## Computed gap between filled and empty levels and maximum atomic spin moment for a set of point defects in crystals that contain nitrogen

Below are 8 point defects in crystals that contain nitrogen with their gap between filled and empty levels and maximum atomic spin moment. Every value comes from an HSE06 calculation in VASP. The structures used here come from an earlier relaxation with r2SCAN.

```
crystal,crystal structure,defect,gap between filled and empty levels (eV),max. spin moment of an atom (μB)
TiPN3,Amm2,"Fe-doped, cell of 30 atoms",1.39,3.3
Si3Ge2SnN8,Pm,"Cr-doped, cell of 28 atoms",2.63,1.9
Si3Ge3N8,Cc,"Ge vacancy (site 1 of 3), cell of 27 atoms",1.54,0.7
Ga3InN4,P3m1,"Ga vacancy (site 3 of 3), cell of 31 atoms",0.98,0.6
Si5SnN8,Pm,"In-doped, cell of 28 atoms",0.64,0.5
SiGe5N8,I-4,"In-doped, cell of 28 atoms",1.13,0.5
Ge2SiN4,P2_1/m,"B-doped, cell of 28 atoms",0.17,0.4
Mg3BN3,P4/mmm,"Si-doped, cell of 56 atoms",0.00,0.1
```

There is a tendency for the maximum atomic spin moment to be larger in crystals whose gap between filled and empty levels is larger. Cr-doped Si3Ge2SnN8 and Fe-doped TiPN3 go against the tendency. With 2.63 eV against 1.39 eV, the gap between filled and empty levels of Cr-doped Si3Ge2SnN8 is larger, while its maximum atomic spin moment, 1.9 μB, is smaller than that of Fe-doped TiPN3, 3.3 μB. The largest gap between filled and empty levels belongs to Cr-doped Si3Ge2SnN8 (2.63 eV), the smallest gap between filled and empty levels to Si-doped Mg3BN3 (0.00 eV).